**Calculated formation energy and isotopically pure lattice thermal conductivity at 300 K for crystals that contain iron**

For 8 crystals that contain iron, the formation energy and isotopically pure lattice thermal conductivity at 300 K were calculated with PBEsol, using VASP 6.6.1. The results are given in the following table.

```
crystal     structure  formation energy (eV/atom)  lattice thermal conductivity at 300 K, single isotopes (W/(m K))
FeS2             Pa-3                     -0.7111                                                                53
FeSi            P2_13                     -0.6441                                                                24
FeSeS        P2_12_12                     -0.5485                                                                23
FeSeS            P2/m                     -0.5407                                                                30
NbFeSb   half-Heusler                     -0.4180                                                                28
TaFeSb   half-Heusler                     -0.3596                                                                29
FeAs2            Pnnm                     -0.3520                                                                38
VFeSb    half-Heusler                     -0.2725                                                                24
```

The highest isotopically pure lattice thermal conductivity at 300 K in the table is that of FeS2, at 53 W/(m K), and the lowest is that of FeSeS (P2_12_12), at 23 W/(m K). The isotopically pure lattice thermal conductivity at 300 K does not follow the formation energy in any evident way here. The series VFeSb 24 W/(m K), NbFeSb 28 W/(m K), TaFeSb 29 W/(m K) replaces one element by the next heavier member of its group each time. The isotopically pure lattice thermal conductivity at 300 K increases at every step.